The table below lists electron affinity, ionisation energy and band gap for 8 films with (11-20) faces that contain germanium, all calculated with HSE06 in VASP. The structures used here had already been relaxed with PBE.

| crystal | crystal structure | film | electron affinity (eV) | ionisation energy (eV) | band gap (eV) |
|---|---|---|---|---|---|
| SiGe(11-20) | P-3m1 | 4.0 Å, H-capped | 2.5 | 6.0 | 3.43 |
| MgGeN2(11-20) | P3m1 | 6.5 Å | 3.7 | 5.9 | 2.20 |
| Ge(11-20) | P6_3/mmc | 8.1 Å, H-capped | 3.1 | 5.1 | 1.99 |
| SiGe5(11-20) | P3m1 | 6.1 Å, H-capped | 3.1 | 5.1 | 1.97 |
| SiGeSn2(11-20) | R3m | 8.7 Å, H-capped | 3.4 | 5.0 | 1.51 |
| SiGe3(11-20) | P3m1 | 12.0 Å, H-capped | 3.3 | 4.8 | 1.51 |
| GeTe(11-20) | R3m | 6.3 Å | 4.2 | 5.2 | 1.00 |
| CdGe2Te3(11-20) | – | 13 Å, Cd at the surface | 4.1 | 5.0 | 0.94 |

The band gap and the electron affinity tend to move in opposite directions: where the band gap is larger, the electron affinity is mostly smaller. Look at MgGeN2(11-20) and SiGe5(11-20) to see that the rule is not strict: MgGeN2(11-20) has a larger band gap (2.20 eV against 1.97 eV), but a larger electron affinity (3.7 eV against 3.1 eV).